This covers 14 crystals of three elements. For each one the table gives bulk modulus, Debye temperature and electronic permittivity, calculated with PBE in Quantum ESPRESSO.

| crystal | structure | bulk modulus (GPa) | elastic Debye temperature (K) | electronic relative permittivity |
|---|---|---|---|---|
| Al2B3As5 | C2 | 97.39 | 511.64 | 11.1 |
| ScInN2 | Pmmn | 177.55 | 580.48 | 9.4 |
| LiTaO3 | R3c | 123.23 | 511.90 | 5.0 |
| BaZrO3 | cubic perovskite | 150.68 | 520.76 | 4.9 |
| Sr4SeS3 | Pm-3m | 46.53 | 306.93 | 4.8 |
| Mg3Se2S | P3m1 | 48.07 | 278.85 | 4.5 |
| AlInO3 | R3c | 168.49 | 600.10 | 4.3 |
| Rb8Se3S | Pm-3m | 14.18 | 142.00 | 3.3 |
| Na4H3I | Pm-3m | 17.66 | 280.41 | 3.2 |
| CsK3Br4 | Im-3m | 14.34 | 146.70 | 2.9 |
| Na2BrCl | P4/mmm | 21.15 | 244.71 | 2.7 |
| Na4HCl3 | Pm-3m | 23.08 | 326.49 | 2.6 |
| RbSrCl3 | Cmcm | 18.04 | 168.92 | 2.5 |
| CsSrF3 | cubic perovskite | 39.09 | 258.70 | 2.2 |

Of all these crystals, Al2B3As5 has the highest electronic permittivity and CsSrF3 the lowest. The values are 11.1 and 2.2. If you sort by electronic permittivity, the bulk modulus mostly rises along with it. A higher electronic permittivity tends to mean a higher bulk modulus. The trend breaks for Rb8Se3S and CsSrF3. Their electronic permittivities are 3.3 and 2.2, their bulk moduli 14.18 GPa and 39.09 GPa. So Rb8Se3S has the higher electronic permittivity but a lower bulk modulus. Likewise for Al2B3As5 and AlInO3. For Al2B3As5 the electronic permittivity is 11.1, for AlInO3 it is 4.3. So Al2B3As5 has the higher electronic permittivity. But the bulk modulus of Al2B3As5 (97.39 GPa) is lower than that of AlInO3 (168.49 GPa). The mean electronic permittivity is 2.6 for the 3 crystals that contain chlorine. For all others it is 5.1.